**Table of mean nearest-neighbour distance and surface energy for films with (010) faces**

Here is what I got for 14 films with (010) faces. The table lists their mean nearest-neighbour distance and surface energy, all calculated with rigid-ion Morse in LAMMPS.

\begin{tabular}{lrrrr}
\hline
crystal & crystal structure & film & mean nearest-neighbour distance (Å) & surface energy (J/m²) \\
\hline
BaSr4O5(010) & Immm & 5.2 Å & 2.588 & 0.57 \\
Mg2ZnO3(010) & Immm & 8.5 Å & 2.096 & 1.07 \\
Mg4ZnO5(010) & Immm & 4.2 Å & 2.106 & 1.07 \\
Sr3Ca2O5(010) & C2/m & 3.5 Å & 2.351 & 1.11 \\
MgZn3O4(010) & Cm & 8.1 Å & 1.937 & 1.27 \\
SrCa4O5(010) & C2/m & 5.1 Å & 2.372 & 1.36 \\
SrZnO2(010) & Pnma & 8.3 Å & 2.067 & 1.37 \\
SrFeCuO3(010) & Amm2 & 5.9 Å & 1.949 & 1.47 \\
TiO2(010) & Pbcn & 10.9 Å & 1.866 & 1.47 \\
Zn2SiO4(010) & Pbam & 14.1 Å & 1.844 & 1.62 \\
SiGeO4(010) & Cmmm & 6.2 Å & 1.744 & 1.68 \\
TiGeO4(010) & Cmmm & 12.9 Å & 1.865 & 1.71 \\
ZrGeO4(010) & Cmmm & 10.0 Å & 1.921 & 2.19 \\
SnO2(010) & Pbca & 9.7 Å & 1.979 & 2.31 \\
\hline
\end{tabular}

The surface energy and the mean nearest-neighbour distance run against each other fairly well: a higher surface energy mostly means a smaller mean nearest-neighbour distance, with some exceptions. I'd point to SnO2(010) and TiO2(010) as one exception. The surface energy is 2.31 J/m² for SnO2(010) and 1.47 J/m² for TiO2(010), while the mean nearest-neighbour distance is 1.979 Å for SnO2(010) and 1.866 Å for TiO2(010), so the mean nearest-neighbour distance of SnO2(010) is larger despite its higher surface energy.